For 16 crystals of space group C2/m, the volume per atom, formation energy and density were calculated with r2SCAN using VASP, and the results are collected in the table below. The mean atomic mass listed in the table is not a result of the calculations but follows directly from the chemical formula.

| crystal | volume per atom (Å³) | formation energy (eV/atom) | density (g/cm³) | mean atomic mass (u) |
|---|---|---|---|---|
| WMo3N4 | 10.057 | -0.4610 | 10.9 | 65.96 |
| TlAu3S2 | 25.514 | -0.1172 | 9.3 | 143.23 |
| ZrHfNb4C2N4 | 11.360 | -1.2804 | 8.8 | 60.12 |
| TaNb2P3 | 16.113 | -0.6574 | 7.9 | 76.61 |
| BiSbTe4 | 33.044 | -0.0552 | 7.0 | 140.19 |
| GeSnBi2Sb2Te8 | 31.739 | -0.0053 | 7.0 | 133.83 |
| Al3W2MoO12 | 9.992 | -2.6914 | 6.8 | 40.92 |
| GaInO3 | 11.591 | -1.8872 | 6.7 | 46.51 |
| ScAl2Ag3O6 | 11.870 | -2.3028 | 6.0 | 43.21 |
| SiGe3O8 | 8.941 | -2.1126 | 5.8 | 31.16 |
| Ti4V3N7 | 9.177 | -1.6532 | 5.7 | 31.60 |
| YSc2AlInN5 | 11.727 | -1.4630 | 5.5 | 39.07 |
| Sn4SeS3 | 25.194 | -0.3947 | 5.4 | 81.25 |
| Zn3CoF8 | 11.584 | -2.5165 | 4.9 | 33.92 |
| Na3TiCo2O6 | 10.347 | -2.0510 | 4.4 | 27.56 |
| Ca2I3Br | 39.767 | -2.0885 | 3.8 | 90.13 |

- A tendency can be observed for the volume per atom to be larger in crystals whose mean atomic mass is higher, though not without exceptions.
- WMo3N4 departs from this tendency: its mean atomic mass is higher than that of YSc2AlInN5 (65.96 u against 39.07 u), yet its volume per atom is smaller (10.057 Å³ against 11.727 Å³).
- Another case of this kind concerns TlAu3S2 and Ca2I3Br. Of the two, TlAu3S2 has the higher mean atomic mass, 143.23 u as opposed to 90.13 u, whereas its volume per atom is smaller: 25.514 Å³ against 39.767 Å³ for Ca2I3Br.
- The largest volume per atom in the table belongs to Ca2I3Br, at 39.767 Å³, while the smallest is that of SiGe3O8, at 8.941 Å³.